Calculated values of the density and volume per atom are reported for 9 crystals that contain selenium. MACE 0.3.16 was used throughout, with MACE-MPA-0 as the method. Unlike the other columns, the mean atomic mass is determined by the composition alone and was not calculated.

```
crystal     structure  mean atomic mass (u)  density (g/cm³)  volume per atom (Å³)
Pd4Se         P-42_1c                 100.9           10.440                 16.05
NiSbSe          P2_13                  86.5            7.596                 18.90
Li2Pd3Se8S       R-3m                  71.2            5.356                 22.08
HfTiSe4        P2_1/m                  90.4            6.745                 22.25
MgZn5Se3S3         Pm                  57.0            4.214                 22.47
Al4AsPSe3       P-6m2                  50.1            3.666                 22.69
KTi2BiSe6      P4/mmm                  81.8            5.314                 25.55
TlCuSe2         I-42d                 106.5            6.650                 26.59
Cs8TeSeS2        C2/m                 111.2            3.649                 50.58
```

On the whole, crystals with a higher density are found to have a smaller volume per atom. A deviation is observed for TlCuSe2 compared with MgZn5Se3S3. Its density is higher (6.650 g/cm³ against 4.214 g/cm³), but its volume per atom (26.59 Å³) is larger than that of MgZn5Se3S3 (22.47 Å³). The higher density of TlCuSe2 compared with MgZn5Se3S3 arises entirely from the heavier atoms of TlCuSe2, whose mean atomic mass is 106.5 u against 57.0 u. The larger volume per atom of TlCuSe2 is outweighed by this difference in mass, as the density equals the mean atomic mass over the volume per atom.